The table below covers 19 crystals that contain titanium. For each one it gives the mean nearest-neighbour distance, minimum optical phonon frequency and maximum zone-centre phonon frequency without LO shift as I computed them with PBEsol in the unnamed plane-wave code.

```
crystal       structure  mean nearest-neighbour distance (Å)  min. optical phonon at Γ (cm⁻¹)  max. phonon at Γ, no LO shift (cm⁻¹)
Ti2N           I4_1/amd                               2.0298                              221                                 652.9
HfTi2RuN4          P4mm                               2.0768                             -100                                 635.1
TiVMo2N4           P3m1                               2.1044                              147                                 636.8
ZrHfTi2N4          P4mm                               2.1048                              133                                 631.5
Ti3C2N            P-3m1                               2.1207                              193                                 696.7
HfTiPb2O6         Fm-3m                               2.1410                             -136                                 826.2
TiTaC2             Pmmn                               2.1696                              132                                 672.0
Zr2TiNbN4        P4/mmm                               2.2181                              157                                 559.4
TiNiGe2          Pmn2_1                               2.4404                               43                                 319.1
TiCo2       cubic Laves                               2.4501                              -32                                 392.6
HfTiS4           P2_1/m                               2.4663                               53                                 355.2
Ti2MoGe2         P4/mbm                               2.5244                              101                                 341.2
TiTaSi           P4/nmm                               2.5850                              135                                 390.0
TiCu2HgTe4        I-42m                               2.5924                               34                                 284.4
Ti2Nb              Cmcm                               2.7302                              -33                                 243.5
TiTe2             Fd-3m                               2.7481                               75                                 254.7
TiTaAl5Mo        P4/mmm                               2.7529                              127                                 337.2
TiSn          NiAs type                               2.7825                              119                                 272.5
TiIn2Ag            P3m1                               2.9092                               26                                 224.1
```

The mean nearest-neighbour distance ranges from 2.0298 Å for Ti2N up to 2.9092 Å for TiIn2Ag. The mean nearest-neighbour distance and the maximum zone-centre phonon frequency without LO shift run against each other fairly well: a larger mean nearest-neighbour distance mostly means a lower maximum zone-centre phonon frequency without LO shift, with some exceptions. It doesn't hold for every pair. For HfTiPb2O6 I get a mean nearest-neighbour distance of 2.1410 Å and a maximum zone-centre phonon frequency without LO shift of 826.2 cm⁻¹, for HfTi2RuN4 a mean nearest-neighbour distance of 2.0768 Å and a maximum zone-centre phonon frequency without LO shift of 635.1 cm⁻¹, so HfTiPb2O6 has the larger mean nearest-neighbour distance but its maximum zone-centre phonon frequency without LO shift is higher.

A negative frequency in this table stands for an imaginary one. Where I see one, I read it as a sign that the structure is not stable as it is. As a caveat, this kind of calculation can't tell which of these crystals can be made, and a few exist only on paper.